Crystals that contain tungsten: density of states near the Fermi level, mean nearest-neighbour distance, density and formation energy

Here is what I got for 11 crystals that contain tungsten. The table lists their density of states near the Fermi level, mean nearest-neighbour distance, density and formation energy, all calculated with PBE in Quantum ESPRESSO.

```
crystal   structure  DOS within 0.2 eV of the Fermi level (states/eV per atom)  mean nearest-neighbour distance (Å)  density (g/cm³)  formation energy (eV/atom)
Cu2PtW       P4/mmm                                                       1.21                                2.673            14.91                       0.314
AgRu2W      Heusler                                                       0.97                                2.702            13.50                       0.366
TiPtRuW        P4mm                                                       0.82                                2.599            14.05                      −0.300
RuWN2      P6_3/mmc                                                       0.75                                2.153            12.76                       0.133
TiWCN          Pmm2                                                       0.64                                2.161            10.34                      −0.523
W3Mo5         Im-3m                                                       0.57                                2.743            13.48                      −0.004
NbWC2          R-3m                                                       0.44                                2.199            11.47                      −0.202
TaW5           Cmmm                                                       0.41                                2.750            18.55                      −0.040
Ta3WC2N2         Cm                                                       0.39                                2.217            14.72                      −0.666
NbCr2WN2       P4mm                                                       0.38                                2.064            10.30                      −0.463
KWN2F        P4/mmm                                                       0.32                                2.179             6.65                      −0.784
```

TaW5 has the highest density in the table at 18.55 g/cm³, and KWN2F has the lowest density at 6.65 g/cm³. The mean nearest-neighbour distance and the density follow each other fairly well: a larger mean nearest-neighbour distance mostly means a higher density, with some exceptions.

I'd point to W3Mo5 and Ta3WC2N2 as one exception. The mean nearest-neighbour distance is 2.743 Å for W3Mo5 and 2.217 Å for Ta3WC2N2, while the density is 13.48 g/cm³ for W3Mo5 and 14.72 g/cm³ for Ta3WC2N2, so the density of W3Mo5 is lower despite its larger mean nearest-neighbour distance. I get a mean density of 10.95 g/cm³ for the 5 crystals that contain nitrogen and 14.33 g/cm³ for all others.